The table lists 13 crystals that contain tantalum with their elastic constant C44, mean nearest-neighbour distance, maximum zone-centre phonon frequency without LO shift and elastic constant C12. All values were calculated with EAM in LAMMPS.

```
crystal            C44 (GPa)  mean nearest-neighbour distance (Å)  max. phonon at Γ, no LO shift (cm⁻¹)  C12 (GPa)
Ta5Co11 (P4mm)        115.56                                 2.58                                   280     207.52
TaW3 (R-3m)           125.67                                 2.76                                   226     193.13
TaFe8W3 (P3m1)         87.37                                 2.50                                   443     176.83
TiTaCo6 (P4/mmm)       99.20                                 2.59                                   325     166.87
Ta8W (I4/mmm)          89.99                                 2.83                                   160     166.10
Ta3Cu2 (P-3m1)          3.77                                 2.57                                   235     164.88
TiTaW2 (P4mm)         122.07                                 2.78                                   260     163.33
Ta2Mo (CdI2 type)      78.22                                 2.77                                   194     161.16
TaCu (CsCl type)       98.40                                 2.66                                   215     160.86
Ta4Ag (I4/mmm)         82.82                                 2.85                                   156     150.59
TiTaNi4 (F-43m)        80.84                                 2.51                                   415     126.94
Ta7Ni6 (R-3m)          21.84                                 2.56                                   337     123.32
Ta3Pt (Pm-3n)          33.49                                 2.70                                   213     115.02
```

TaFe8W3 has the highest maximum zone-centre phonon frequency without LO shift in the table, 443 cm⁻¹. Ta4Ag has the lowest, 156 cm⁻¹. Crystals with a higher maximum zone-centre phonon frequency without LO shift mostly have a smaller mean nearest-neighbour distance. There are exceptions.

Among the departures from this tendency is TiTaW2. Its maximum zone-centre phonon frequency without LO shift of 260 cm⁻¹ exceeds the 215 cm⁻¹ of TaCu, whereas its mean nearest-neighbour distance (2.78 Å) is larger than the 2.66 Å found for TaCu. Of the crystals here, 3 contain titanium. For them the mean maximum zone-centre phonon frequency without LO shift is 333 cm⁻¹, against 246 cm⁻¹ for the others.